### Mean nearest-neighbour distance, density of states near the Fermi level, density and formation energy: results for crystals that contain phosphorus

For 10 crystals that contain phosphorus, mean nearest-neighbour distance, density of states near the Fermi level, density and formation energy were calculated with PBEsol using VASP 6.6.1. The results are listed below.

```
crystal           mean nearest-neighbour distance (Å)  DOS within 0.2 eV of the Fermi level (states/eV per atom)  density (g/cm³)  formation energy (eV/atom)
In4Sb3P (P3m1)                                 2.7152                                                      0.055              5.5                     −0.0586
BaAg2AsP (I4mm)                                2.7082                                                      0.370              7.0                     −0.4797
Cd3P2 (Pn-3m)                                  2.6623                                                      0.115              5.7                      0.1609
HfRuP (P-62m)                                  2.5120                                                      0.591             11.8                     −1.1534
Ga2InSbP2 (Imm2)                               2.4367                                                      0.016              5.0                     −0.2003
RuWP2 (Pmn2_1)                                 2.4293                                                      0.597             10.5                     −0.4711
CaNiCuP2 (I-4m2)                               2.4243                                                      0.253              5.2                     −0.7896
Mn2PBr (R-3m)                                  2.4195                                                      0.667              5.6                     −0.2369
CrNiP2 (P-3m1)                                 2.2779                                                      0.527              5.9                     −0.5244
Ga4SbPN2 (I-42m)                               2.1533                                                      0.226              5.6                     −0.0353
```

In most pairs of crystals, the one with the higher density of states near the Fermi level also has the higher density. Mn2PBr and BaAg2AsP do not fit this pattern. Density of states near the Fermi level is higher for Mn2PBr (0.667 states/eV per atom against 0.370 states/eV per atom), while its density is lower (5.6 g/cm³ against 7.0 g/cm³). The same deviation appears for CaNiCuP2 and Cd3P2. With 0.253 states/eV per atom against 0.115 states/eV per atom, the density of states near the Fermi level of CaNiCuP2 is higher. Its density, 5.2 g/cm³, is nevertheless lower than that of Cd3P2, 5.7 g/cm³. The highest density of states near the Fermi level in the table belongs to Mn2PBr at 0.667 states/eV per atom, the lowest to Ga2InSbP2 at 0.016 states/eV per atom.